For 11 crystals of space group C2/m, I give the band gap on the k-point mesh, volume per atom and maximum atomic spin moment below. These are calculated values, obtained with PBE+U as implemented in VASP 6.6.1. A gap below 0.1 eV counts as zero.

```
crystal      gap on the k-point mesh (eV)  volume per atom (Å³)  max. spin moment of an atom (μB)
Li4TiNi3O8                            0.0                   8.9                              1.56
CrFe2CoO6                             0.2                  10.6                              4.24
Na3Mn6O13                             0.0                  11.4                              3.42
Ni4Pb2O9F2                            0.0                  11.8                              1.49
K2V9O19                               0.0                  12.2                              1.38
NaV4O10                               0.0                  13.4                              0.49
KTiCr2F11                             2.5                  14.8                              2.91
Cs2LiCo3F12                           2.0                  15.6                              3.26
Rb2ZnFe3F12                           0.0                  16.3                              4.42
K4VNi2O6                              1.1                  17.1                              0.94
K2Mn2O3F2                             0.0                  18.5                              3.98
```

I find no clear link between the volume per atom and the band gap on the k-point mesh for these crystals. For volume per atom, the range runs from 8.9 Å³ for Li4TiNi3O8 up to 18.5 Å³ for K2Mn2O3F2.